**Density, mean nearest-neighbour distance and formation energy in a set of crystals of space group P4/mbm**

The table below lists density, mean nearest-neighbour distance and formation energy for 8 crystals of space group P4/mbm, calculated with PBEsol in GPAW. The mean atomic mass is fixed by the formula and is not an output of the calculations.

```json
[
  {"crystal": "Na3SiH7", "mean atomic mass (u)": 9.5, "density (g/cm³)": 1.548, "mean nearest-neighbour distance (Å)": 1.89, "formation energy (eV/atom)": -0.1283},
  {"crystal": "K3SiH7", "mean atomic mass (u)": 13.9, "density (g/cm³)": 1.709, "mean nearest-neighbour distance (Å)": 2.01, "formation energy (eV/atom)": -0.2127},
  {"crystal": "Rb3SiH7", "mean atomic mass (u)": 26.5, "density (g/cm³)": 2.897, "mean nearest-neighbour distance (Å)": 2.06, "formation energy (eV/atom)": -0.2091},
  {"crystal": "Sr2HfTiO6", "mean atomic mass (u)": 49.8, "density (g/cm³)": 6.519, "mean nearest-neighbour distance (Å)": 2.11, "formation energy (eV/atom)": -3.3134},
  {"crystal": "Sr2HfSnO6", "mean atomic mass (u)": 56.8, "density (g/cm³)": 7.050, "mean nearest-neighbour distance (Å)": 2.16, "formation energy (eV/atom)": -2.8738},
  {"crystal": "V2Al5", "mean atomic mass (u)": 33.8, "density (g/cm³)": 3.619, "mean nearest-neighbour distance (Å)": 2.67, "formation energy (eV/atom)": -0.1927},
  {"crystal": "Y2Pd2Pb", "mean atomic mass (u)": 119.6, "density (g/cm³)": 9.126, "mean nearest-neighbour distance (Å)": 2.84, "formation energy (eV/atom)": -0.8701},
  {"crystal": "Li2Cd5", "mean atomic mass (u)": 82.3, "density (g/cm³)": 6.924, "mean nearest-neighbour distance (Å)": 2.91, "formation energy (eV/atom)": -0.1256}
]
```

Y2Pd2Pb has the highest density here, at 9.126 g/cm³, and Na3SiH7 the lowest, at 1.548 g/cm³. There is a tendency for density and mean atomic mass to go up together, with some exceptions. The tendency does not hold for Sr2HfSnO6 and Li2Cd5. Although Sr2HfSnO6 has the higher density, 7.050 g/cm³ compared with 6.924 g/cm³, its mean atomic mass of 56.8 u is lower than the 82.3 u of Li2Cd5.